### Exercise: comparing volumes per atom across crystals that contain sulfur

Here are 11 crystals that contain sulfur together with their volumes per atom. These values are calculated, not measured: the method is PET-MAD-S 1.6+D3(BJ), and the program is UPET 0.3.1. One column is different: the mean atomic mass is simply taken from the formula of each crystal.

\begin{tabular}{lrr}
\hline
crystal & mean atomic mass (u) & volume per atom (Å³) \\
\hline
H2C9S2N2Cl2 (P-1) & 16 & 13.552 \\
MgS (wurtzite) & 28 & 22.354 \\
Ca4SeS3 (Pm-3m) & 42 & 23.505 \\
Ca2SeS (P4/mmm) & 48 & 24.227 \\
Mo2SeS3 (P2\_1/m) & 61 & 18.550 \\
ZrHfS4 (C2/m) & 66 & 22.564 \\
Ba3Y2S6 (I4/mmm) & 71 & 30.131 \\
ZrHf3S8 (P2/m) & 74 & 22.443 \\
Ga2In2TeSeS2 (P3) & 80 & 26.704 \\
Re3S4Cl (P-1) & 90 & 20.297 \\
W4Se5S3 (Pm) & 102 & 19.680 \\
\hline
\end{tabular}

The volume per atom ranges from 13.552 Å³ for H2C9S2N2Cl2 up to 30.131 Å³ for Ba3Y2S6. There is no obvious tendency linking mean atomic mass and volume per atom among these crystals.